## Calculated surface energy, electron affinity and band gap of films with (101) faces that contain oxygen

This table covers 10 films with (101) faces that contain oxygen. For each crystal it gives the surface energy, electron affinity and band gap. The values come from calculations with PBEsol, run in VASP 6.6.1.

| crystal | crystal structure | film | surface energy (J/m²) | electron affinity (eV) | band gap (eV) |
|---|---|---|---|---|---|
| LaNbO4(101) | I4_1/a | 4.9 Å | 0.9 | 2.54 | 4.361 |
| TiO2(101) | P4_2/mnm | 7.4 Å | 1.3 | 4.60 | 1.905 |
| HfO2(101) | P4_2/nmc | 5.8 Å | 1.2 | 2.48 | 4.165 |
| ZrGeO4(101) | I4_1/a | 13.3 Å | 1.6 | 2.73 | 3.405 |
| Ba3In2O6(101) | I4/mmm | 8.2 Å | 0.7 | 3.49 | 1.139 |
| SiO2(101) | rutile | 4.5 Å | 1.1 | 2.40 | 5.231 |
| ScVO4(101) | I4_1/a | 4.4 Å | 0.5 | 4.18 | 3.210 |
| Ba3Sc2O6(101) | I4/mmm | 8.1 Å | 0.7 | 1.45 | 2.791 |
| Gd2SeO2(101) | I4/mmm | 7.3 Å | 0.8 | 2.38 | 1.955 |
| LaZnPO(101) | P4/nmm | 7.3 Å | 0.9 | 1.83 | 1.085 |

No crystal in the table has an electron affinity above that of TiO2(101), which is 4.60 eV. None has an electron affinity below that of Ba3Sc2O6(101), which is 1.45 eV. In this table, the electron affinity and the surface energy show no clear relation.